Computed degree of spin polarisation near the Fermi level and density of states near the Fermi level of selected crystals of two elements

Values of degree of spin polarisation near the Fermi level and density of states near the Fermi level were computed with PBE in CP2K for 10 crystals of two elements. They are listed below. Before the calculations, the structures were relaxed using PBEsol. The mean atomic mass depends only on the formula and is therefore not a calculated result.

| crystal | mean atomic mass (u) | degree of spin polarisation (%) | DOS within 0.2 eV of the Fermi level (states/eV per atom) |
|---|---|---|---|
| TiCu (CsCl type) | 56 | 9 | 1.8 |
| TiCo3 (Cu3Au type) | 56 | 71 | 1.0 |
| Fe3Ge (Cu3Au type) | 60 | 41 | 0.7 |
| Ni2Cu (I4/mmm) | 60 | 72 | 1.3 |
| YFe2 (cubic Laves) | 67 | 14 | 1.1 |
| VGe3 (Pm-3n) | 67 | 29 | 0.6 |
| LaNi5 (P6/mmm) | 72 | 37 | 0.9 |
| Co2Pd (P-3m1) | 75 | 60 | 0.8 |
| CoPd (WC type) | 83 | 73 | 1.0 |
| MnAg3 (Pmm2) | 95 | 38 | 0.5 |

Comparing the mean atomic mass with the degree of spin polarisation near the Fermi level for these crystals gives no clear relation. Of the crystals in the table, 3 contain cobalt. Their mean degree of spin polarisation near the Fermi level is 68 %, while that of the others is 34 %. With 73 %, CoPd has the highest degree of spin polarisation near the Fermi level in the table, while TiCu has the lowest, 9 %.